# Electron affinity, band gap and ionisation energy of films with (010) faces

The calculations cover 9 films with (010) faces. They were run with HSE06@PBE in GPAW. The table collects the resulting electron affinity, band gap and ionisation energy. These calculations use structures that were relaxed with PBEsol.

| crystal | crystal structure | film | electron affinity (eV) | band gap (eV) | ionisation energy (eV) |
|---|---|---|---|---|---|
| HfO2(010) | P2_1/c | 7.8 Å | 1.569 | 3.36 | 4.9 |
| GeSnS2(010) | Cm | 5.9 Å | 3.736 | 0.84 | 4.6 |
| LiC(010) | Immm | 16.9 Å | 3.182 | 4.00 | 7.2 |
| Mg3Se2S(010) | Cmc2_1 | 3.6 Å | 2.691 | 4.18 | 6.9 |
| SiO2(010) | Pna2_1 | 14.1 Å | 3.723 | 5.68 | 9.4 |
| MgZn2Te2Se(010) | Imm2 | 8.6 Å | 3.533 | 2.34 | 5.9 |
| Si5Sn(010) | Imm2 | 11.9 Å, H-capped | 3.387 | 1.23 | 4.6 |
| Sr3As4(010) | Fdd2 | 8.9 Å | 2.393 | 1.22 | 3.6 |
| Si3Ge(010) | Pmn2_1 | 7.8 Å, H-capped | 3.272 | 1.83 | 5.1 |

Of all crystals in the table, SiO2(010) has the largest band gap, at 5.68 eV. The smallest band gap belongs to GeSnS2(010), at 0.84 eV. The ionisation energy and the band gap tend to go together. A higher ionisation energy mostly comes with a larger band gap. An exception appears with GeSnS2(010) and Sr3As4(010). Of the two, GeSnS2(010) has the higher ionisation energy: 4.6 eV versus 3.6 eV. Its band gap, however, is smaller: 0.84 eV versus 1.22 eV.